Calculated defect formation energy and gap between filled and empty levels of oxygen interstitials in crystals that contain antimony

I calculated the defect formation energy and gap between filled and empty levels of 7 oxygen interstitials in crystals that contain antimony with PBEsol, using GPAW, and collect the results in the table below.

| crystal | crystal structure | defect | defect formation energy (eV) | gap between filled and empty levels (eV) |
|---|---|---|---|---|
| AlIn2Sb2As | P3m1 | O interstitial, cell of 25 atoms | −2.1 | 0.02 |
| Na6BiSb | P-6m2 | O interstitial, cell of 25 atoms | −2.1 | 0.07 |
| Al4Sb3As | P-43m | O interstitial, cell of 33 atoms | −1.8 | 0.82 |
| In5SbAs4 | R3m | O interstitial, cell of 31 atoms | −1.0 | 0.00 |
| Ta2NbSbO10 | Cm | O interstitial, cell of 29 atoms | 0.5 | 2.27 |
| BaTaSbO6 | P312 | O interstitial, cell of 28 atoms | 0.7 | 2.86 |
| Ta3SbO10 | Pm | O interstitial, cell of 29 atoms | 1.0 | 1.79 |

Crystals with a larger gap between filled and empty levels tend to have a higher defect formation energy as well, although the trend is not strict. An exception is the O interstitial in Na6BiSb: its gap between filled and empty levels of 0.07 eV is larger than that of the O interstitial in In5SbAs4 (0.00 eV), but its defect formation energy is lower, −2.1 eV compared with −1.0 eV. I find the largest gap between filled and empty levels for the O interstitial in BaTaSbO6 (2.86 eV) and the smallest gap between filled and empty levels for the O interstitial in In5SbAs4 (0.00 eV).

Each defect is treated as neutral, and atoms exchanged in forming it are referred to the pure elements.